# Computed change in volume per atom and substitution energy for barium-doped crystals

Each row of the table is one of 12 barium-doped crystals. The columns give the change in volume per atom and substitution energy. These are results of SevenNet-0 calculations in SevenNet.

| crystal | crystal structure | defect | change in volume (%) | substitution energy (eV) |
|---|---|---|---|---|
| Cs2SnCl6 | Fm-3m | Ba-doped, cell of 36 atoms | -3.26 | -2.01 |
| CsCl | rock salt | Ba-doped, cell of 32 atoms | 0.41 | -1.87 |
| KLiTa2O6 | R3 | Ba-doped, cell of 40 atoms | 2.02 | -1.74 |
| K4HgP2 | R-3m | Ba-doped, cell of 28 atoms | -0.53 | -1.04 |
| KMgP | P4/nmm | Ba-doped, cell of 24 atoms | 0.60 | -0.97 |
| SrAl2Si2 | P-3m1 | Ba-doped, cell of 30 atoms | 1.26 | 0.02 |
| SrTiO3 | cubic perovskite | Ba-doped, cell of 40 atoms | 0.88 | 0.34 |
| SrCuO2 | Cmcm | Ba-doped, cell of 32 atoms | 1.96 | 0.40 |
| LaMnSi2 | Cmcm | Ba-doped, −1% biaxial strain in the (010) plane, cell of 32 atoms | 1.38 | 1.85 |
| YNbNi2Sn2 | R3m | Ba-doped, cell of 24 atoms | 3.92 | 1.88 |
| La2O3 | Ia-3 | Ba-doped, cell of 40 atoms | 1.25 | 3.31 |
| YScIn2N4 | R3m | Ba-doped, cell of 32 atoms | 2.26 | 3.86 |

As a rule, a larger change in volume per atom goes with a higher substitution energy in this table. The tendency does not hold for Ba-doped KLiTa2O6 and Ba-doped SrTiO3. The change in volume per atom of Ba-doped KLiTa2O6 is 2.02 %, that of Ba-doped SrTiO3 is 0.88 %. The substitution energy of Ba-doped KLiTa2O6 is -1.74 eV, that of Ba-doped SrTiO3 is 0.34 eV, so it is lower for Ba-doped KLiTa2O6. Compare Ba-doped SrCuO2 with Ba-doped La2O3. The change in volume per atom is 1.96 % for Ba-doped SrCuO2 and 1.25 % for Ba-doped La2O3. Ba-doped SrCuO2 thus has the larger change in volume per atom. Its substitution energy is nevertheless lower, with 0.40 eV versus 3.31 eV. This is another exception. The largest change in volume per atom in the table belongs to Ba-doped YNbNi2Sn2, at 3.92 %. The smallest belongs to Ba-doped Cs2SnCl6, at -3.26 %.